**Density and band gap in crystals of space group C2/m that contain oxygen**

This table gives calculated density and band gap of 8 crystals of space group C2/m that contain oxygen. The calculations were done with PBEsol in Quantum ESPRESSO.

| crystal | density (g/cm³) | band gap (eV) |
|---|---|---|
| LaMg2TaO6 | 5.8 | 3.1 |
| KSc2CuO4 | 4.0 | 2.6 |
| Na2CaSnO4 | 4.4 | 2.1 |
| Li2MnO3 | 4.0 | 1.4 |
| Cr2CuAgO4 | 6.3 | 0.6 |
| Hf3WO8 | 9.7 | 0.0 |
| Sr2NbRuO6 | 6.3 | 0.0 |
| V3WO8 | 6.3 | 0.0 |

Crystals with larger band gaps mostly have lower densities. The trend does not always hold. LaMg2TaO6 has a larger band gap than Li2MnO3 (3.1 eV against 1.4 eV), yet its density is higher: 5.8 g/cm³ compared with 4.0 g/cm³.

As is usual for PBEsol, the calculated band gaps are likely smaller than measured ones.